## Crystals that contain nickel: transverse speed of sound and longitudinal speed of sound

Using UPET 0.3.1 with PET-OMat-S, the transverse speed of sound and longitudinal speed of sound were calculated for 10 crystals that contain nickel, and the results are collected below. The mean atomic mass column follows from the formulas and is not an outcome of the calculations.

| crystal | structure | transverse speed of sound (km/s) | longitudinal speed of sound (km/s) | mean atomic mass (u) |
|---|---|---|---|---|
| MnIn2Ni | P4/mmm | 2.00 | 3.75 | 85.82 |
| NiPtRu2 | Cmmm | 3.02 | 5.51 | 113.98 |
| Hf2TiNiSi4 | Pm | 2.41 | 4.75 | 71.98 |
| Fe4CoNi5Ru2 | I4mm | 3.13 | 5.82 | 64.83 |
| NiPdIr2Ge4 | Pm | 2.30 | 4.48 | 105.01 |
| NiPt3Si3Ge | Pm | 2.30 | 4.62 | 100.10 |
| In2Ni3Pd3Sb2 | Pmm2 | 1.74 | 4.10 | 96.85 |
| Fe3Ni2Pt | C2/m | 2.57 | 4.87 | 80.00 |
| In4NiAg | P4/mmm | 1.82 | 3.36 | 104.31 |
| CoNi6IrSi4Ge4 | Pm | 2.83 | 5.52 | 62.89 |

The highest transverse speed of sound in the table belongs to Fe4CoNi5Ru2 (3.13 km/s). The lowest belongs to In2Ni3Pd3Sb2 (1.74 km/s). The table shows a tendency for longitudinal speed of sound and transverse speed of sound to increase together: where the longitudinal speed of sound is higher, the transverse speed of sound is mostly higher.

In2Ni3Pd3Sb2 and MnIn2Ni run against this tendency. The longitudinal speed of sound of In2Ni3Pd3Sb2 is higher (4.10 km/s against 3.75 km/s), yet its transverse speed of sound is lower (1.74 km/s against 2.00 km/s). The 3 crystals that contain indium have a mean transverse speed of sound of 1.85 km/s, compared with 2.65 km/s for the rest.